Computed maximum zone-centre phonon frequency without LO shift and minimum optical phonon frequency of selected crystals that contain gallium

For each of 13 crystals that contain gallium, the table lists the maximum zone-centre phonon frequency without LO shift and minimum optical phonon frequency. These are computed values, obtained with PET-OMAD-S+D3(BJ) as implemented in UPET.

| crystal | max. phonon at Γ, no LO shift (cm⁻¹) | min. optical phonon at Γ (cm⁻¹) |
|---|---|---|
| YScGaN3 (Imm2) | 596.06 | −147.95 |
| Al2GaSb3 (P3m1) | 335.23 | 41.83 |
| GaB3P2N2 (Pmm2) | 1454.91 | −136.57 |
| GaCuO2 (P6_3/mmc) | 763.78 | 44.69 |
| Y2ScGaN4 (R-3m) | 628.19 | 84.69 |
| GaSb (wurtzite) | 224.90 | 36.46 |
| Al2GaB3N6 (Amm2) | 1281.53 | −278.64 |
| LaGaO3 (R-3c) | 692.85 | 96.03 |
| ScGaSb2 (P3m1) | 271.56 | −25.30 |
| Y2Sc4GaN7 (I4mm) | 690.46 | −154.49 |
| Al2GaIn2N5 (R3m) | 805.85 | 57.93 |
| Sc2GaInN4 (P-42m) | 633.76 | 136.02 |
| GaIn4Sb2As3 (Cm) | 246.85 | 35.87 |

No crystal in the table exceeds the maximum zone-centre phonon frequency without LO shift of GaB3P2N2, which is 1454.91 cm⁻¹, and none falls below that of GaSb, which is 224.90 cm⁻¹. We see no clear connection between the maximum zone-centre phonon frequency without LO shift and the minimum optical phonon frequency of these crystals. The table lists the phonon frequencies. A value below zero should be understood as an imaginary frequency, which shows that this form of the structure is not stable.